## Comparing minimum direct gaps among crystals of two elements

Using PySCF with WC, the minimum direct gaps were calculated for 20 crystals of two elements, and the results are gathered in the table. The geometries were taken from an earlier relaxation carried out with PBEsol. Only the mean atomic mass is not computed here. It is fixed by the formula of each crystal.

```
crystal    structure  minimum direct gap (eV)  mean atomic mass (u)
LiF        rock salt                    9.082                 12.97
CO2            P2_13                    4.158                 14.67
SiO2        P4_2/mnm                    5.241                 20.03
SiO2        P4_12_12                    6.225                 20.03
BP       zinc blende                    3.421                 20.89
AlP      zinc blende                    3.172                 28.98
ScN         P6_3/mmc                    1.052                 29.48
GeO2          rutile                    1.456                 34.88
GeO2          P3_121                    3.379                 34.88
GeO2           P2_13                    3.312                 34.88
ZnO        rock salt                    2.181                 40.69
SnO2           P2_13                    2.220                 50.24
SiGe     zinc blende                    1.874                 50.36
BaS3         P-42_1m                    1.296                 58.38
KBr      zinc blende                    4.451                 59.50
HfO2        P4_2/mnm                    3.869                 70.16
BaSe3        P-42_1m                    0.934                 93.56
CdTe     zinc blende                    0.685                120.00
CsAu       CsCl type                    1.137                164.94
PbTe       rock salt                    0.482                167.40
```

Looking down the table, the crystals with a larger minimum direct gap mostly show a lower mean atomic mass. HfO2 does not fit this tendency: its minimum direct gap is larger than that of ScN (3.869 eV against 1.052 eV), yet its mean atomic mass is higher (70.16 u against 29.48 u). Of all entries, LiF shows the largest minimum direct gap, 9.082 eV, and PbTe the smallest, 0.482 eV.